# Computed product of resistivity and mean free path and density of states near the Fermi level for crystals that contain copper

This brief covers 18 crystals that contain copper. Their product of resistivity and mean free path and density of states near the Fermi level, as listed in the table, were calculated with PBEsol in the unnamed code.

| crystal | structure | resistivity × mean free path (×10⁻¹⁶ Ω m²) | DOS within 0.2 eV of the Fermi level (states/eV per atom) |
|---|---|---|---|
| TaCo2Cu | P4/mmm | 35.32 | 0.17 |
| Al3CuIr | P3m1 | 16.62 | 0.20 |
| Al4CuIr | I422 | 11.50 | 0.36 |
| MgCuSn | half-Heusler | 10.70 | 0.34 |
| Al2Cu | CdI2 type | 9.98 | 0.27 |
| CuAuPd2Sn | P3m1 | 9.93 | 0.44 |
| InCuSn | half-Heusler | 9.56 | 0.37 |
| Cu2Pt | cubic Laves | 9.53 | 0.34 |
| Al2Cu | antifluorite | 9.14 | 0.28 |
| AlCuAg2 | I-4m2 | 9.05 | 0.30 |
| CuAg2Ru | P3m1 | 8.37 | 0.81 |
| Cu2AgSb | P-6m2 | 7.93 | 0.46 |
| CuSn3 | P4/mmm | 7.71 | 0.43 |
| GaCu | P3m1 | 7.56 | 0.30 |
| InNiCu2 | F-43m | 7.12 | 0.42 |
| Cu2PtRh | P4mm | 7.08 | 1.16 |
| TaCuRu2 | Heusler | 6.40 | 1.25 |
| TiCu2Mo | Pmmm | 6.10 | 0.98 |

The product of resistivity and mean free path ranges from 6.10 ×10⁻¹⁶ Ω m² for TiCu2Mo to 35.32 ×10⁻¹⁶ Ω m² for TaCo2Cu. As a rule, though not without exception, the crystals with a larger product of resistivity and mean free path show a lower density of states near the Fermi level. The tendency does not hold for CuAuPd2Sn compared with GaCu. Although the product of resistivity and mean free path of CuAuPd2Sn is larger, 9.93 ×10⁻¹⁶ Ω m² as opposed to 7.56 ×10⁻¹⁶ Ω m², its density of states near the Fermi level of 0.44 states/eV per atom is higher than the 0.30 states/eV per atom of GaCu. InNiCu2 (product of resistivity and mean free path 7.12 ×10⁻¹⁶ Ω m², density of states near the Fermi level 0.42 states/eV per atom) and Cu2PtRh (product of resistivity and mean free path 7.08 ×10⁻¹⁶ Ω m², density of states near the Fermi level 1.16 states/eV per atom) are nearly matched in the first property and distinct in the second.